### Ionisation energy, band gap and electron affinity of films that contain nitrogen

The table below lists the ionisation energy, band gap and electron affinity of 6 films that contain nitrogen, all calculated with LDA in CP2K. The geometries come from an earlier relaxation with HSE06.

```
crystal,crystal structure,film,ionisation energy (eV),band gap (eV),electron affinity (eV)
Mg3N2(10-10),P6_3/mmc,6.0 Å,3.7,0.6,3.113
Zn2GaNO2(100),Cmc2_1,9.6 Å,5.9,1.4,4.496
ZrZnN2(11-20),P3m1,4.9 Å,4.5,1.7,2.881
La2SeNF(110),C2/m,11.4 Å,4.7,1.9,2.808
ZnAlNO(100),Pca2_1,5.5 Å,5.7,2.1,3.579
HC2N3(110),Cmc2_1,7.7 Å,7.0,3.1,3.847
```

A higher ionisation energy mostly comes with a larger electron affinity in this table, though not in every case. Exceptions exist. For La2SeNF(110), the ionisation energy is 4.7 eV and the electron affinity 2.808 eV, for Mg3N2(10-10) they are 3.7 eV and 3.113 eV, so the ionisation energy of La2SeNF(110) is higher while its electron affinity is smaller. For electron affinity, the extremes are Zn2GaNO2(100) (4.496 eV), with the largest value, and La2SeNF(110) (2.808 eV), with the smallest value.